# Calculated maximum shift of a host atom and defect formation energy for point defects in crystals that contain nitrogen

For 9 point defects in crystals that contain nitrogen I computed the maximum shift of a host atom and defect formation energy using r2SCAN as implemented in the unnamed plane-wave code. The values are collected below.

\begin{tabular}{lrrrr}
\hline
crystal & crystal structure & defect & max. shift of a host atom (Å) & defect formation energy (eV) \\
\hline
Ti3AlN4 & P3m1 & N vacancy (site 3 of 4), cell of 31 atoms & 0.12 & 4.69 \\
Hf2Ti4C3N3 & C2 & Ti vacancy (site 1 of 2), cell of 35 atoms & 0.16 & 5.28 \\
Zr4CN3 & Pmmm & N vacancy (site 1 of 2), cell of 31 atoms & 0.09 & 3.49 \\
TaNb4N5 & P-6m2 & N vacancy (site 2 of 3), cell of 39 atoms & 0.02 & 4.85 \\
Ti5SnN6 & C2/m & N vacancy (next to 2 Sn and 4 Ti), cell of 23 atoms & 0.15 & 1.69 \\
Sc3AlIn2N6 & P31m & N interstitial, cell of 37 atoms & 0.22 & 3.36 \\
NbWCN & Pmm2 & C-on-N antisite, cell of 32 atoms & 0.01 & 1.25 \\
RuWN & P4/nmm & W vacancy, cell of 23 atoms & 0.82 & -1.19 \\
WN & P6\_3/mmc & W vacancy (site 2 of 2), cell of 31 atoms & 0.10 & -1.61 \\
\hline
\end{tabular}

The largest maximum shift of a host atom here belongs to the W vacancy in RuWN, at 0.82 Å. At the other end is the C-on-N antisite in NbWCN, with 0.01 Å. In this set the defect formation energy does not follow the maximum shift of a host atom in any clear way. I treat the defects as neutral and give their energies for atoms exchanged with the pure elements.